### Calculated density and volume per atom for crystals that contain lithium

Here we have 13 crystals that contain lithium, and for each of them the density and volume per atom as calculated with PBE. The calculations were run in VASP.

```
crystal	density (g/cm³)	volume per atom (Å³)
LiTa4O (F-43m)	10.81	19.11
LiTa (CsCl type)	10.39	15.02
LiTbH4 (P6/mmm)	4.79	9.82
LiSm (rock salt)	4.40	29.69
LiTi3 (I4/mmm)	3.78	16.55
LiS2 (fluorite)	2.42	16.29
Li5SbO (P4/mmm)	2.40	17.08
LiCl (Cm)	2.06	17.08
Li2Cl3 (P-3m1)	2.01	19.88
Li4BeP2 (P6/mmm)	1.68	13.96
Li3Br (R32)	1.35	30.97
Li4C (P4/nmm)	0.98	13.41
Li2H (P-1)	0.72	11.51
```

The density spans from 0.72 g/cm³ for Li2H up to 10.81 g/cm³ for LiTa4O. If we set the volume per atom against the density, no clear pattern emerges for these crystals. To obtain the density, we divide the mean atomic mass by the volume per atom. If the mass is in u and the volume in Å³, a factor of 1.6605 converts the result to g/cm³.

As a rule, PBE gives volumes a little larger than measurement, so the densities it gives are a little too low.